A survey of maximum shift of a host atom, defect formation energy and outward shift of the neighbours in point defects in crystals that contain hafnium

Listed below are 14 point defects in crystals that contain hafnium together with their maximum shift of a host atom, defect formation energy and outward shift of the neighbours, as calculated with MACE-MPA-0 in MACE 0.3.16.

\begin{tabular}{lrrrrr}
\hline
crystal & crystal structure & defect & max. shift of a host atom (Å) & defect formation energy (eV) & mean outward shift of neighbours (Å) \\
\hline
ZrHfAl2Ni2 & P-62m & Ni vacancy (site 3 of 3), cell of 35 atoms & 0.11 & 1.751 & -0.1 \\
HfTeS & – & Hf vacancy, sheet, cell of 35 atoms & 0.32 & 4.654 & 0.3 \\
HfVN2 & P-6m2 & V vacancy, cell of 31 atoms & 0.29 & 0.618 & 0.2 \\
HfTi2NbO8 & Cm & Nb-on-Ti antisite (site 1 of 2), cell of 36 atoms & 0.30 & 2.294 & 0.1 \\
HfSnO4 & Cmmm & Hf-on-Sn antisite, cell of 24 atoms & 0.01 & -5.579 & 0.0 \\
ZrHfO4 & Cmmm & Zr vacancy, cell of 23 atoms & 0.20 & 15.865 & 0.2 \\
HfTaCr4N6 & P3m1 & Cr-on-Ta antisite, cell of 48 atoms & 0.13 & 0.613 & -0.1 \\
Zr2HfTiO8 & Cmm2 & O vacancy (site 2 of 4), cell of 23 atoms & 0.28 & 5.549 & 0.2 \\
ZrHf5N6 & P2/m & Hf vacancy (site 3 of 3), cell of 23 atoms & 0.10 & 2.236 & 0.1 \\
HfTiPb2O6 & P4mm & O vacancy (next to 1 Hf), cell of 29 atoms & 0.22 & 5.280 & 0.2 \\
HfTi4N5 & I4/m & Ti vacancy, cell of 29 atoms & 0.11 & 2.987 & 0.1 \\
ZrHf3O8 & I-42m & Zr-on-Hf antisite (8-fold site), cell of 24 atoms & 0.03 & 0.607 & 0.0 \\
Hf2Sn2SeS7 & Cm & Sn-on-Hf antisite, cell of 24 atoms & 0.09 & 3.365 & 0.0 \\
HfTiO4 & C2/m & O vacancy (site 2 of 4), cell of 35 atoms & 0.18 & 5.357 & 0.1 \\
\hline
\end{tabular}

In this set, no crystal exceeds the Hf vacancy in HfTeS in maximum shift of a host atom (0.32 Å), and none falls below the Hf-on-Sn antisite in HfSnO4 (0.01 Å). There is a general tendency for the maximum shift of a host atom to be larger where the outward shift of the neighbours is larger. The tendency breaks down for the Zr vacancy in ZrHfO4 and the Nb-on-Ti antisite in HfTi2NbO8: the Zr vacancy in ZrHfO4 has the larger outward shift of the neighbours of the two (0.2 Å against 0.1 Å), yet its maximum shift of a host atom (0.20 Å) is smaller than that of the Nb-on-Ti antisite in HfTi2NbO8 (0.30 Å).

All defects considered here are neutral. Their energies are given for atoms exchanged with the pure elements.